**Crystals of space group P2/c and their calculated formation energy, band gap on the k-point mesh and maximum atomic spin moment**

The table lists the formation energy, band gap on the k-point mesh and maximum atomic spin moment of 11 crystals of space group P2/c, as calculated with PBE+U in VASP. Gaps under 0.1 eV are given as zero. The mean atomic mass follows from the chemical formula alone and is not a result of the calculations.

| crystal | formation energy (eV/atom) | gap on the k-point mesh (eV) | max. spin moment of an atom (μB) | mean atomic mass (u) |
|---|---|---|---|---|
| RbNiMo2O7 | -1.915 | 0.00 | 1.78 | 40.73 |
| RbVMn2O7 | -1.825 | 0.27 | 2.91 | 32.57 |
| Li2Mn3AlO8 | -2.343 | 0.62 | 3.90 | 23.83 |
| RbV2MnO7 | -2.281 | 0.86 | 3.88 | 32.21 |
| YNb2CoO8 | -2.866 | 1.20 | 3.09 | 38.47 |
| RbV2CrO7 | -2.373 | 2.19 | 2.92 | 31.94 |
| NaV2FeO7 | -2.174 | 2.21 | 4.29 | 26.61 |
| KV2FeO7 | -2.212 | 2.21 | 4.28 | 28.07 |
| RbV2FeO7 | -2.213 | 2.21 | 4.28 | 32.29 |
| CsV2FeO7 | -2.213 | 2.22 | 4.29 | 36.60 |
| NaFeW2O8 | -2.126 | 2.80 | 4.32 | 47.88 |

Crystals with a larger maximum atomic spin moment tend to have a larger band gap on the k-point mesh as well. One exception concerns Li2Mn3AlO8 and RbV2CrO7. The maximum atomic spin moment is larger for Li2Mn3AlO8 (3.90 μB) than for RbV2CrO7 (2.92 μB), while the band gap on the k-point mesh of Li2Mn3AlO8, at 0.62 eV, is smaller than that of RbV2CrO7, at 2.19 eV. The 5 crystals that contain iron have a mean maximum atomic spin moment of 4.29 μB, while the others have a mean of 3.08 μB. The largest maximum atomic spin moment in the table belongs to NaFeW2O8, at 4.32 μB, and the smallest to RbNiMo2O7, at 1.78 μB.